## Table of band gap and ionisation energy for films with (001) faces that contain tin

For 10 films with (001) faces that contain tin, the table lists band gap and ionisation energy as calculated at the PBE level in CP2K.

<table>
<tr><th>crystal</th><th>crystal structure</th><th>film</th><th>band gap (eV)</th><th>ionisation energy (eV)</th></tr>
<tr><td>GeSnO4(001)</td><td>P2_1/c</td><td>7.5 Å</td><td>0.7</td><td>7.553</td></tr>
<tr><td>ZnSnO3(001)</td><td>C2/m</td><td>18.0 Å</td><td>1.2</td><td>7.548</td></tr>
<tr><td>HfSnO4(001)</td><td>P2/c</td><td>5.3 Å</td><td>1.7</td><td>6.002</td></tr>
<tr><td>PtSnSe(001)</td><td>P2_13</td><td>12.7 Å</td><td>0.4</td><td>5.064</td></tr>
<tr><td>SiGeSn2(001)</td><td>C2/m</td><td>7.5 Å, H-capped</td><td>0.8</td><td>4.930</td></tr>
<tr><td>Sn(001)</td><td>diamond</td><td>10.0 Å, H-capped</td><td>0.5</td><td>4.900</td></tr>
<tr><td>SiGeSn(001)</td><td>C2/m</td><td>10.6 Å, H-capped</td><td>0.7</td><td>4.704</td></tr>
<tr><td>Ge5Sn(001)</td><td>C2/m</td><td>10.7 Å, H-capped</td><td>0.5</td><td>4.577</td></tr>
<tr><td>SiGe2Sn(001)</td><td>C2/m</td><td>21.3 Å, H-capped</td><td>0.2</td><td>4.456</td></tr>
<tr><td>SnTe(001)</td><td>rock salt</td><td>9.6 Å</td><td>0.4</td><td>4.386</td></tr>
</table>

Crystals with a larger band gap mostly have a higher ionisation energy as well. SiGeSn(001) goes against this. Its band gap is larger than that of PtSnSe(001) (0.7 eV against 0.4 eV), yet its ionisation energy is lower (4.704 eV against 5.064 eV). Of all entries, GeSnO4(001) shows the highest ionisation energy (7.553 eV) and SnTe(001) the lowest (4.386 eV). Taking only the 3 crystals that contain oxygen, the mean ionisation energy is 7.034 eV, compared with 4.717 eV for all other entries.